Mean nearest-neighbour distance and minimum direct gap of crystals that contain silicon

The mean nearest-neighbour distance and minimum direct gap of 9 crystals that contain silicon were calculated with revTPSS in VASP, and the results are collected in the following table. No calculation is needed for the mean atomic mass, which follows from the composition given by the formula.

```
crystal     structure  mean nearest-neighbour distance (Å)  mean atomic mass (u)  minimum direct gap (eV)
SiO2           P3_221                               1.6236                    20                     6.27
SiO2              R32                               1.6263                    20                     5.95
SiO2         P4_12_12                               1.6222                    20                     5.87
SiO2           C222_1                               1.6180                    20                     5.92
SiO2             Pnma                               1.6587                    20                     5.92
HfSiO4           R-3m                               1.9530                    45                     1.74
SiGe           P6_3mc                               2.4049                    50                     0.70
SiGe             R-3m                               2.3992                    50                     0.56
ZrPtSi   half-Heusler                               2.6326                   105                     1.82
```

A higher mean atomic mass is, for most entries, accompanied by a larger mean nearest-neighbour distance. The largest mean nearest-neighbour distance in the table belongs to ZrPtSi (2.6326 Å), the smallest mean nearest-neighbour distance to SiO2 (C222_1) (1.6180 Å).